Results for films with (11-20) faces: net spin moment per atom and density of states near the Fermi level

Calculations with r2SCAN+rVV10 in VASP have given us the net spin moment per atom and density of states near the Fermi level of 7 films with (11-20) faces, which are set out in the table below. We took the crystal structures as relaxed earlier with PBEsol.

```
crystal,crystal structure,film,net moment per atom (μB),DOS within 0.2 eV of the Fermi level (states/eV per atom)
FeNi(11-20),WC type,6.2 Å,1.87,0.7
CoNi(11-20),R-3m,6.1 Å,1.35,0.9
Co3Ge2(11-20),P-6m2,7.8 Å,0.70,0.6
Co3Si2(11-20),P-6m2,7.5 Å,0.57,0.7
CrB2(11-20),P6/mmm,4.4 Å,0.29,0.3
FePdSi4(11-20),R-3m,3.8 Å,0.23,0.4
TiTaSiGe(11-20),–,"7 Å, Ge at the surface",0.13,0.6
```

Looking across the table, the density of states near the Fermi level and the net spin moment per atom mostly move together, so that a higher density of states near the Fermi level usually comes with a larger net spin moment per atom. Against this trend, TiTaSiGe(11-20) combines a higher density of states near the Fermi level than CrB2(11-20) (0.6 states/eV per atom versus 0.3 states/eV per atom) with a net spin moment per atom that is smaller (0.13 μB versus 0.29 μB).